Overview of surface energy and work function in films that contain platinum

This table collects 10 films that contain platinum. Their surface energy and work function were calculated with Quantum ESPRESSO at the PBEsol level.

```
crystal	crystal structure	film	surface energy (J/m²)	work function (eV)
NiPtSi2(100)	Pmn2_1	7.0 Å	1.9	4.9
PtRu2(001)	Immm	12.2 Å	3.6	4.4
Cu3Pt(010)	C2/m	5.4 Å	2.1	4.6
BaPt(11-20)	NiAs type	7.5 Å	0.8	2.7
PdPtGe2(010)	Pmc2_1	18.5 Å	1.9	4.8
BaPtSi3(100)	I4mm	4.4 Å	1.0	3.6
Pt2SiSn(100)	Pmn2_1	3.6 Å	1.1	4.3
Cu4Pt(10-11)	R-3m	4.5 Å	1.9	4.8
BaPtAs(001)	P2_13	6.7 Å	0.8	3.4
Ni2Pt(10-11)	P-3m1	6.4 Å	2.4	5.2
```

There is a general trend in the table for the work function to be larger where the surface energy is higher. An example that goes the other way: the surface energy of PtRu2(001) (3.6 J/m²) is higher than that of NiPtSi2(100) (1.9 J/m²), and still PtRu2(001) has a smaller work function, 4.4 eV compared with 4.9 eV. The mean surface energy is 0.9 J/m² for the 3 crystals that contain barium and 2.1 J/m² for all the others.